Results for crystals of space group Pnnm: maximum zone-centre phonon frequency without LO shift, minimum optical phonon frequency and lattice parameter a

SIESTA 5.4.2 was used with WC to calculate the maximum zone-centre phonon frequency without LO shift, minimum optical phonon frequency and lattice parameter a of 7 crystals of space group Pnnm. The table gives the results.

\begin{tabular}{lrrr}
\hline
crystal & max. phonon at Γ, no LO shift (cm⁻¹) & min. optical phonon at Γ (cm⁻¹) & a (Å) \\
\hline
InTe & 171.45 & 23 & 4.404 \\
InSe & 224.44 & 34 & 4.417 \\
NiCuSn2 & 262.01 & 52 & 5.010 \\
FeTe2 & 269.21 & 121 & 5.269 \\
CoCuSn2 & 272.09 & 68 & 4.995 \\
RuAs2 & 301.41 & 127 & 5.483 \\
InS & 308.94 & 38 & 4.251 \\
\hline
\end{tabular}

For RuAs2, the lattice parameter a is 5.483 Å. No other crystal here reaches that. At the other end stands InS, with 4.251 Å. In most pairs of crystals, the one with the higher minimum optical phonon frequency also has the larger lattice parameter a. CoCuSn2 is an exception. Its minimum optical phonon frequency is higher than that of NiCuSn2, 68 cm⁻¹ against 52 cm⁻¹. Yet its lattice parameter a is smaller, 4.995 Å against 5.010 Å. Split the table in two. The 3 crystals that contain indium average 4.357 Å in lattice parameter a. The others average 5.189 Å.